# Minimum direct gap, density and volume per atom of crystals that contain calcium

The table lists the minimum direct gap, density and volume per atom of 10 crystals that contain calcium. All values were calculated with PBEsol in VASP 6.6.1.

| crystal | minimum direct gap (eV) | density (g/cm³) | volume per atom (Å³) |
|---|---|---|---|
| Ca2MgP2H4O10 (P-1) | 5.7 | 3.0 | 9.68 |
| CaMgO4 (P2_1/c) | 3.5 | 3.2 | 11.03 |
| Ba2CaTeO6 (Fm-3m) | 3.3 | 6.0 | 14.80 |
| RbCaHfNbO6 (F-43m) | 2.4 | 6.2 | 13.23 |
| CaTiO3 (cubic perovskite) | 2.3 | 4.0 | 11.36 |
| BaCaTi2O6 (P4mm) | 2.3 | 5.1 | 12.09 |
| Sr2CaTi3O9 (P4/mmm) | 2.2 | 4.8 | 11.67 |
| Ca2ZrSnS6 (P2_1/c) | 0.7 | 3.7 | 21.65 |
| Ca3BiN (Pm-3m) | 0.3 | 5.0 | 22.81 |
| CaCu2GeSe4 (I-4) | 0.3 | 4.8 | 23.99 |

Consider the 7 crystals that contain oxygen. Their minimum direct gap has a mean of 3.1 eV. The other crystals have a mean minimum direct gap of 0.4 eV. Where the volume per atom is larger, the minimum direct gap is usually smaller. Ba2CaTeO6 and Sr2CaTi3O9 go against this tendency. The volume per atom of Ba2CaTeO6 is larger, at 14.80 Å³ against 11.67 Å³. Yet its minimum direct gap is larger, at 3.3 eV against 2.2 eV. Not every crystal here has necessarily been made. The calculations cannot tell us which ones can be. Some exist only on paper.